### Computed values of formation energy and density for crystals that contain antimony

For this report, the formation energy and density of 10 crystals that contain antimony were calculated with PBEsol using VASP, and the results are collected in the following table. The mean atomic mass in the table is not a result of the calculations, since it follows directly from the chemical formula.

```
crystal        structure  formation energy (eV/atom)  density (g/cm³)  mean atomic mass (u)
Al7BSb4As4            Pm                     −0.0742              4.1                    62
In6Sb4AsP           P3m1                     −0.0805              5.5                   107
BiSbSe3              R3m                      0.0152              7.3                   114
Ge3Sb2Te3Se3        C2/m                     −0.1168              6.2                    98
AlGaIn2Sb2As2         Pc                     −0.1654              5.2                    90
Mg4GaSb             R-3m                     −0.2222              3.3                    48
GaInSb2           Pmn2_1                     −0.0687              5.6                   107
V6Bi3Sb              R3m                      0.0588              9.7                   105
In10Sb3As6P           P1                     −0.1458              5.6                   100
PdSnSb2              R3m                     −0.0129              6.5                   117
```

Of all the crystals in the table, V6Bi3Sb has the highest density at 9.7 g/cm³, while Mg4GaSb has the lowest density at 3.3 g/cm³. There is a tendency in the table for a higher density to go together with a higher formation energy, even if not every crystal fits it. In10Sb3As6P does not follow this trend, however: its density is higher than that of Al7BSb4As4 (5.6 g/cm³ against 4.1 g/cm³), yet its formation energy, −0.1458 eV/atom, is lower than the −0.0742 eV/atom of Al7BSb4As4.